Calculated values: mean nearest-neighbour distance, formation energy and density of crystals of two elements

The table lists the mean nearest-neighbour distance, formation energy and density of 18 crystals of two elements, calculated with PET-MAD-S 1.6 in UPET.

```
crystal             mean nearest-neighbour distance (Å)  formation energy (eV/atom)  density (g/cm³)
GaBi (P4/mmm)                                      3.29                      0.2367              8.9
GaHg (P2_13)                                       2.91                      0.1940             10.1
Cu2Sn (I4/mmm)                                     2.58                      0.1325              8.7
TiTa (R-3m)                                        2.94                      0.1129             10.5
TiTa (Pmm2)                                        2.72                      0.0601             10.8
Ag3Au (Cmmm)                                       2.83                      0.0075             12.2
IrRu (P-3m1)                                       2.65                     -0.0299             17.5
TaW (Fd-3m)                                        2.80                     -0.0683             18.0
ScCd4 (I4/m)                                       2.99                     -0.1456              7.7
Mg3Sn (Cu3Au type)                                 3.15                     -0.1516              3.6
Nb3Sn (Pm-3n)                                      2.74                     -0.2229              8.8
Zr2Ga (I4/mcm)                                     2.82                     -0.5632              6.8
ZnS (rock salt)                                    2.53                     -0.7128              5.0
Ta2S5 (C2/m)                                       2.29                     -0.8237              4.1
YN (WC type)                                       2.46                     -1.5210              5.8
NaBr (CsCl type)                                   3.19                     -1.7510              3.4
CaF2 (Pmc2_1)                                      2.26                     -4.0620              3.1
SrF2 (fluorite)                                    2.51                     -4.2762              4.3
```

Crystals with a higher density generally have a higher formation energy as well. TaW has a higher density than GaBi (18.0 g/cm³ against 8.9 g/cm³), yet its formation energy is lower, at -0.0683 eV/atom against 0.2367 eV/atom. IrRu is a further exception when compared with GaHg. Its density is higher, 17.5 g/cm³ versus 10.1 g/cm³, but its formation energy is lower, -0.0299 eV/atom versus 0.1940 eV/atom. The density is highest for TaW, with 18.0 g/cm³, and lowest for CaF2, with 3.1 g/cm³.